What follows is a table of mean nearest-neighbour distance, electron affinity and band gap for 10 films with (001) faces, computed with PBEsol in VASP 6.6.1.

```
crystal        crystal structure    film  mean nearest-neighbour distance (Å)  electron affinity (eV)  band gap (eV)
CaMgO4(001)               P2_1/c  10.3 Å                                 1.73                   1.506           3.07
Al2Si2O7(001)               C2/c  13.2 Å                                 1.65                   2.107           4.79
MgS(001)               rock salt  15.5 Å                                 2.56                   2.717           2.76
ZrO2(001)               I4_1/amd  10.7 Å                                 2.07                   2.826           3.16
Mg2ZnO3(001)                Immm   9.0 Å                                 2.03                   3.018           1.34
ZnP2(001)               P4_32_12  13.8 Å                                 2.22                   3.608           1.42
HfGeO4(001)               I4_1/a   7.8 Å                                 1.83                   3.902           3.68
TiGeO4(001)              P-42_1m  11.8 Å                                 1.85                   4.354           1.55
PtSb2(001)                  Pa-3   6.5 Å                                 2.59                   4.461           0.17
SnO2(001)                 rutile   6.4 Å                                 1.99                   6.114           0.83
```

As a rough guide, the crystals whose band gap is larger are mostly the ones whose electron affinity is smaller. Compare HfGeO4(001) with MgS(001): the band gap is 3.68 eV for HfGeO4(001) and 2.76 eV for MgS(001), so HfGeO4(001) has the larger band gap. Even so, its electron affinity of 3.902 eV is larger than the 2.717 eV of MgS(001).

Another pair that does not fit is TiGeO4(001) and Mg2ZnO3(001). Although TiGeO4(001) has the larger band gap, at 1.55 eV versus 1.34 eV, its electron affinity is larger: 4.354 eV against 3.018 eV for Mg2ZnO3(001). Al2Si2O7(001) has the largest band gap in the table, at 4.79 eV. The smallest band gap belongs to PtSb2(001), at 0.17 eV.